Formation energy, longitudinal speed of sound and Debye temperature of crystals that contain indium

Here we have 14 crystals that contain indium, and the table gives their formation energy, longitudinal speed of sound and Debye temperature as we calculate them with PET-OMat-S+D3(BJ) in UPET 0.3.1.

<table>
<tr><th>crystal</th><th>structure</th><th>formation energy (eV/atom)</th><th>longitudinal speed of sound (km/s)</th><th>elastic Debye temperature (K)</th></tr>
<tr><td>InAlN2</td><td>P-4m2</td><td>-0.73</td><td>6.963</td><td>539.40</td></tr>
<tr><td>In3BiS6</td><td>P2_1/m</td><td>-0.62</td><td>3.543</td><td>229.04</td></tr>
<tr><td>AlGaInSb2As</td><td>Pm</td><td>-0.09</td><td>4.123</td><td>245.48</td></tr>
<tr><td>Ga3InP4</td><td>P-4m2</td><td>-0.33</td><td>5.523</td><td>371.51</td></tr>
<tr><td>AlGa9In2N12</td><td>P31m</td><td>-0.57</td><td>7.028</td><td>580.11</td></tr>
<tr><td>In4SbAs2P</td><td>P-42m</td><td>-0.11</td><td>3.962</td><td>230.25</td></tr>
<tr><td>InAlSb2</td><td>P3m1</td><td>-0.03</td><td>3.811</td><td>211.43</td></tr>
<tr><td>Ga4InAsP4</td><td>I-4</td><td>-0.33</td><td>5.382</td><td>362.45</td></tr>
<tr><td>GaIn2N3</td><td>I-4m2</td><td>-0.19</td><td>5.830</td><td>427.51</td></tr>
<tr><td>ScAlIn2N4</td><td>P2/m</td><td>-0.70</td><td>7.259</td><td>607.80</td></tr>
<tr><td>Y2ScInN4</td><td>Cccm</td><td>-1.42</td><td>7.126</td><td>590.08</td></tr>
<tr><td>In4SbAsP2</td><td>Amm2</td><td>-0.11</td><td>4.084</td><td>239.09</td></tr>
<tr><td>AlInAsN3</td><td>P2_1</td><td>-0.25</td><td>6.061</td><td>453.18</td></tr>
<tr><td>YScIn2N4</td><td>R3m</td><td>-0.94</td><td>6.727</td><td>548.81</td></tr>
</table>

If we scan the formation energy column, InAlSb2 comes out on top and Y2ScInN4 ends up at the bottom. When the Debye temperature goes up, the formation energy mostly goes down. Not every pair follows it. GaIn2N3 has a Debye temperature of 427.51 K and In3BiS6 one of 229.04 K, but the formation energy of GaIn2N3 is -0.19 eV/atom, which is higher than the -0.62 eV/atom of In3BiS6. Averaging the formation energy over the 3 crystals that contain scandium gives -1.02 eV/atom. Over the remaining crystals it gives -0.31 eV/atom. These results leave open whether every crystal in the list can be made, and some of them exist only on paper.